The table below lists 9 crystals of space group Fm-3m with their density and bulk modulus, all calculated with PBEsol in Quantum ESPRESSO 7.5.

| crystal | density (g/cm³) | bulk modulus (GPa) |
|---|---|---|
| Ba3Sr | 3.685 | 10.11 |
| AlPt7 | 19.564 | 274.29 |
| YScF6 | 2.833 | 86.62 |
| Sr2FeH6 | 3.987 | 54.88 |
| LaYSn6 | 7.581 | 64.77 |
| Li3Ge | 2.658 | 34.69 |
| V3W | 10.283 | 228.19 |
| Ba2MgSO6 | 5.979 | 137.17 |
| Ba2LiBrO6 | 5.847 | 90.84 |

The density ranges from 2.658 g/cm³ for Li3Ge up to 19.564 g/cm³ for AlPt7. Crystals with a higher bulk modulus mostly have a higher density as well, although this is a tendency rather than a strict rule. Compare YScF6 with Sr2FeH6. Although the bulk modulus of YScF6 (86.62 GPa) is higher than that of Sr2FeH6 (54.88 GPa), the density of YScF6 (2.833 g/cm³) is lower than that of Sr2FeH6 (3.987 g/cm³).